For a first look at crystals of space group Pmc2_1 that contain platinum, the table shows the lattice parameter c, mean nearest-neighbour distance, density of states near the Fermi level and density of 11 of them, as calculated with PBEsol in GPAW 26.7.0.

| crystal | c (Å) | mean nearest-neighbour distance (Å) | DOS within 0.2 eV of the Fermi level (states/eV per atom) | density (g/cm³) |
|---|---|---|---|---|
| TaAl2Pt | 4.870 | 2.715 | 0.503 | 11.410 |
| VPdPtSi | 4.738 | 2.525 | 0.849 | 11.224 |
| Pt2SiPb | 5.246 | 2.483 | 0.435 | 13.418 |
| PtIrGe2 | 5.542 | 2.468 | 0.158 | 14.052 |
| PdPtSiSn | 5.771 | 2.461 | 0.243 | 10.849 |
| PdPtSiGe | 5.623 | 2.458 | 0.262 | 10.847 |
| Al2CoPt | 5.185 | 2.442 | 0.579 | 9.444 |
| PtIrSi2 | 5.440 | 2.408 | 0.146 | 12.673 |
| NiPtSiGe | 5.418 | 2.344 | 0.254 | 10.471 |
| CoPtSiGe | 5.324 | 2.315 | 0.234 | 10.663 |
| CoPtSi2 | 5.276 | 2.296 | 0.228 | 9.803 |

The density of states near the Fermi level and the lattice parameter c tend to move in opposite directions: where the density of states near the Fermi level is higher, the lattice parameter c is mostly smaller. Here is one case that does not fit: the density of states near the Fermi level is 0.262 states/eV per atom for PdPtSiGe and 0.228 states/eV per atom for CoPtSi2, while the lattice parameter c is 5.623 Å for PdPtSiGe and 5.276 Å for CoPtSi2, so PdPtSiGe has the larger lattice parameter c of the two. The lattice parameter c runs from 4.738 Å for VPdPtSi up to 5.771 Å for PdPtSiSn.